## Calculated minimum direct gap and ionisation energy of films with (001) faces

We calculated the minimum direct gap and ionisation energy for 10 films with (001) faces and collected the results in the table below. The method was PBE, and the program was the unnamed code.

| crystal | crystal structure | film | minimum direct gap (eV) | ionisation energy (eV) |
|---|---|---|---|---|
| CdAs(001) | Pbca | 8.2 Å | 0.747 | 4.5 |
| MgTe(001) | rock salt | 17.9 Å | 0.765 | 4.9 |
| PdTe2(001) | Pa-3 | 6.8 Å | 0.447 | 4.9 |
| RbF(001) | rock salt | 17.2 Å | 4.883 | 5.7 |
| LiBr(001) | rock salt | 13.8 Å | 4.890 | 6.6 |
| BiSeCl(001) | Pnma | 11.7 Å | 1.750 | 6.1 |
| CaBr2(001) | – | 11 Å, Ca at the surface | 4.203 | 6.4 |
| RbCl(001) | rock salt | 16.7 Å | 4.701 | 6.0 |
| SiGe6(001) | C2/m | 9.2 Å, H-capped | 1.027 | 4.4 |
| Zr3HfO8(001) | Immm | 6.9 Å | 3.747 | 7.4 |

Of all the crystals, Zr3HfO8(001) had the highest ionisation energy (7.4 eV), while SiGe6(001) had the lowest (4.4 eV). As a rule, a larger minimum direct gap went along with a higher ionisation energy in this table. The rule was a tendency, and it had exceptions. Not all crystals followed this. Compared with Zr3HfO8(001), RbF(001) had a larger minimum direct gap, 4.883 eV against 3.747 eV, and still a lower ionisation energy, 5.7 eV against 7.4 eV.